### Table of band gaps for crystals that contain oxygen

The table lists the band gaps of 13 crystals that contain oxygen, calculated with rev-vdW-DF2 in Quantum ESPRESSO 7.5. The mean atomic mass is not a calculated result but follows from the formula.

| crystal | band gap (eV) | mean atomic mass (u) |
|---|---|---|
| CoNiO4 (Amm2) | 0.000 | 30 |
| SnSO4 (Pnma) | 3.823 | 36 |
| CuO (P4/nmm) | 0.000 | 40 |
| MgGe2SnO4 (I4mm) | 0.934 | 44 |
| GeO (Pmn2_1) | 1.220 | 44 |
| Ga2Sn2O5 (P-3m1) | 0.000 | 51 |
| WTeO6 (Pmmn) | 0.000 | 51 |
| SnSO (P3m1) | 0.160 | 56 |
| PdWO4 (Cmmm) | 0.000 | 59 |
| ZnSn7O8 (Cm) | 0.507 | 64 |
| PbHClO (C2/m) | 2.850 | 65 |
| SnPbO3 (P4mm) | 1.036 | 75 |
| SnPbBr2O2 (P4mm) | 0.000 | 86 |

Across this table, mean atomic mass and band gap are not clearly related.